On the maximum atomic spin moment and defect formation energy of point defects in crystals that contain manganese

PBE calculations in VASP give the maximum atomic spin moment and defect formation energy shown below for 15 point defects in crystals that contain manganese.

| crystal | crystal structure | defect | max. spin moment of an atom (μB) | defect formation energy (eV) |
|---|---|---|---|---|
| MnGaCo2 | Heusler | Ga-on-Co antisite, cell of 32 atoms | 2.798 | 0.8 |
| Mn3Zn2O8 | P6_3mc | O vacancy (next to 3 Mn), cell of 25 atoms | 2.767 | 3.3 |
| MnFePd6 | Fm-3m | Fe vacancy, cell of 31 atoms | 3.926 | 1.6 |
| K3Mn2Cl7 | I4/mmm | Cl vacancy (site 3 of 3), cell of 23 atoms | 4.276 | 3.1 |
| MnSiO4 | Cmmm | Mn vacancy, cell of 35 atoms | 2.558 | 8.8 |
| Li2MgMn3O8 | R-3m | Mg-on-Mn antisite, cell of 56 atoms | 2.757 | 1.0 |
| MnAl4Cu | I422 | Cu vacancy, cell of 23 atoms | 1.155 | 0.9 |
| Na4Li2MnCl8 | I4/mmm | Na vacancy, cell of 29 atoms | 4.084 | 3.2 |
| MnNi6Se8 | Fm-3m | Se vacancy (5-fold site), cell of 29 atoms | 2.940 | 1.3 |
| Ta4MnS8 | P6_3/mmc | Ta vacancy (site 2 of 2), cell of 25 atoms | 3.803 | 4.6 |
| Nb2MnCoSb2 | R3m | Nb vacancy (10-fold site), cell of 23 atoms | 1.841 | 2.5 |
| MnCoNiSn | F-43m | Sn-on-Co antisite, cell of 32 atoms | 3.460 | 2.6 |
| MnPt | P4/mmm | Pt-on-Mn antisite, cell of 32 atoms | 3.662 | -0.4 |
| MnNiP | P-62m | Mn-on-Ni antisite, cell of 27 atoms | 2.618 | -0.1 |
| MnPd | P4/mmm | Mn-on-Pd antisite, cell of 32 atoms | 3.807 | 1.8 |

The defect formation energy spans from -0.4 eV for the Pt-on-Mn antisite in MnPt to 8.8 eV for the Mn vacancy in MnSiO4. The defect formation energy and the maximum atomic spin moment show no clear relation in this table. Averaged over the 3 crystals that contain oxygen, the defect formation energy is 4.4 eV. For the rest it is 1.8 eV. Defect energies are for neutral defects, with atoms exchanged with the pure elements.